# Table of formation energy, volume per atom, density and density of states near the Fermi level: crystals of space group P3m1 that contain nickel

Each of the 9 crystals of space group P3m1 that contain nickel below was calculated with PBEsol in Quantum ESPRESSO 7.5, and the table gives the resulting formation energy, volume per atom, density and density of states near the Fermi level. Some of these crystals exist only on paper. Calculations like these do not show which of them can be made.

| crystal | formation energy (eV/atom) | volume per atom (Å³) | density (g/cm³) | DOS within 0.2 eV of the Fermi level (states/eV per atom) |
|---|---|---|---|---|
| AlIn5Ni3 | −0.168 | 18.44 | 7.78 | 0.43 |
| Ni2PI | −0.064 | 18.93 | 6.04 | 0.98 |
| InNi3AgBi | 0.065 | 15.32 | 10.98 | 0.45 |
| Al3NiCu | −0.430 | 13.92 | 4.85 | 0.20 |
| Al3CoNiCu | −0.480 | 11.90 | 6.10 | 0.41 |
| NiRh2Ru | 0.078 | 12.83 | 11.83 | 1.45 |
| Al3NiAg | −0.318 | 15.29 | 5.38 | 0.20 |
| InNi3AuBi | 0.026 | 15.34 | 12.57 | 0.44 |
| Al4Ni3Cu2Pt | −0.428 | 13.59 | 7.41 | 0.52 |

Split by whether they contain aluminium, the crystals give mean densities of states near the Fermi level of 0.35 states/eV per atom (the 5 that do) and 0.83 states/eV per atom (the rest). On the whole, the formation energy rises with the density of states near the Fermi level: where the density of states near the Fermi level is higher, the formation energy tends to be higher too. This does not hold for Ni2PI against InNi3AgBi. With 0.98 states/eV per atom its density of states near the Fermi level is higher than the 0.45 states/eV per atom of InNi3AgBi, but its formation energy is lower: −0.064 eV/atom compared with 0.065 eV/atom.